Crystals of space group P-43m that contain antimony: calculated formation energy and volume per atom

The table below collects the calculated formation energy and volume per atom of 12 crystals of space group P-43m that contain antimony, obtained with PBEsol in VASP.

| crystal | formation energy (eV/atom) | volume per atom (Å³) |
|---|---|---|
| Lu3YNi4Sb4 | -0.913 | 19.93 |
| Zr4Co4BiSb3 | -0.741 | 18.47 |
| Ti4Co3IrSb4 | -0.726 | 17.10 |
| Nb4Fe4Sb3As | -0.440 | 16.50 |
| Ta4Fe4BiSb3 | -0.251 | 17.26 |
| Mg4Ag4BiSb3 | -0.227 | 22.98 |
| Mg3Sb2P4 | -0.082 | 25.31 |
| Cu3SbTe4 | 0.046 | 23.86 |
| Al3BSb4 | 0.120 | 26.23 |
| In4SbN3 | 0.282 | 19.40 |
| AlB3Sb4 | 0.427 | 20.67 |
| GaSb3N4 | 0.597 | 16.37 |

Judging from this table, the formation energy says little about the volume per atom. With 26.23 Å³, Al3BSb4 has the largest volume per atom in the table, and GaSb3N4 has the smallest, at 16.37 Å³.